Crystals of space group P3m1: band gaps

Calculations with HISS+SOC in the unnamed plane-wave code gave the band gaps of the 15 crystals of space group P3m1 in this table. The structures had been relaxed beforehand with a different method, r2SCAN. The mean atomic mass is not a calculated result. It follows from the formula.

```
crystal	mean atomic mass (u)	band gap (eV)
ZnCd2S3	64.4	2.74
ZnCd2Se3	87.9	1.84
ZnCd2Te3	112.2	1.58
Ga2InAs2P	72.5	1.06
In2AsP	83.9	1.04
AlGaSbP	62.4	0.94
Ga3SbP2	65.5	0.55
Ga3P2N	47.5	0.29
TiTaSi2C4	41.6	0.00
Ti3VAl2N2	34.6	0.00
Ti3TaAl2N2	50.8	0.00
Ti3NbAl2N2	39.8	0.00
Ti3Al2RuN2	40.8	0.00
TaNbSi2C4	47.3	0.00
TaWSi2C4	58.6	0.00
```

Across ZnCd2S3 2.74 eV, ZnCd2Se3 1.84 eV, ZnCd2Te3 1.58 eV, where one element moves down its group, the band gap drops step by step. Where the band gap is larger, the mean atomic mass tends to be higher as well. The tendency does not hold for ZnCd2S3 against In2AsP. With a band gap of 2.74 eV against 1.04 eV, ZnCd2S3 still has a mean atomic mass of 64.4 u, which is lower than the 83.9 u of In2AsP.